### Effective electron mass and band gap for a set of crystals of three elements

With r2SCAN+D3(BJ) in GPAW 26.7.0, the effective electron mass and band gap were calculated for 7 crystals of three elements. The table collects the results. These calculations start from structures that had already been relaxed with PBE. The mean atomic mass is not a result of the calculations. It follows directly from the chemical formula.

| crystal | mean atomic mass (u) | electron mass (mₑ) | band gap (eV) |
|---|---|---|---|
| BaSrF4 (P4/mmm) | 50.2 | 0.569 | 6.982 |
| AlGa5As6 (C222) | 68.8 | 0.050 | 0.861 |
| BaLiBi (P-62m) | 117.8 | 0.223 | 0.913 |
| K6HgTe4 (P6_3mc) | 86.0 | 0.325 | 1.672 |
| GaInP2 (P3m1) | 61.6 | 0.193 | 0.998 |
| ZnPbCl6 (R-3) | 60.7 | 0.632 | 1.042 |
| Cs3RbF4 (Cmmm) | 70.0 | 0.443 | 5.883 |

At the top end of the band gap range stands BaSrF4 with 6.982 eV. The bottom end is AlGa5As6 with 0.861 eV. Sorting by band gap brings out a trend: the effective electron mass is mostly larger where the band gap is larger, even if not in every case. Not every pair follows this. Cs3RbF4 has a larger band gap than ZnPbCl6, 5.883 eV against 1.042 eV, yet its effective electron mass is smaller: 0.443 mₑ against 0.632 mₑ.